### Table of crystals that contain oxygen with their mean nearest-neighbour distance and band gap

Here are 10 crystals that contain oxygen with their mean nearest-neighbour distance and band gap. The values come from WC calculations run in SIESTA. Mean atomic mass is just worked out from the formula, so it isn't a computed result like the other columns.

```
crystal             mean nearest-neighbour distance (Å)  band gap (eV)  mean atomic mass (u)
HgO (zinc blende)                                  2.24          0.000                108.29
La2HgGeO6 (P4/mmm)                                 2.13          0.000                 64.70
LaTaO4 (Cmmm)                                      2.05          2.232                 63.98
Ta2O5 (Pbam)                                       1.86          2.895                 63.13
BiVO4 (P-4m2)                                      2.06          0.000                 53.99
ZrHf2SiO8 (Pmm2)                                   1.99          1.631                 50.36
Ga2InCu3O6 (C2/m)                                  1.90          0.593                 45.07
HfTi3O8 (C222)                                     1.94          2.223                 37.51
NiO (P4_2/mnm)                                     1.88          0.000                 37.35
GeO2 (P6_222)                                      1.76          2.896                 34.88
```

There is a general tendency for the mean nearest-neighbour distance to be smaller where the band gap is larger, with some exceptions. LaTaO4 and NiO go against it. The band gap of LaTaO4 is larger than that of NiO (2.232 eV and 0.000 eV), but the mean nearest-neighbour distance of LaTaO4 is larger: 2.05 Å compared with 1.88 Å.

With WC, calculated band gaps usually come out below measured ones.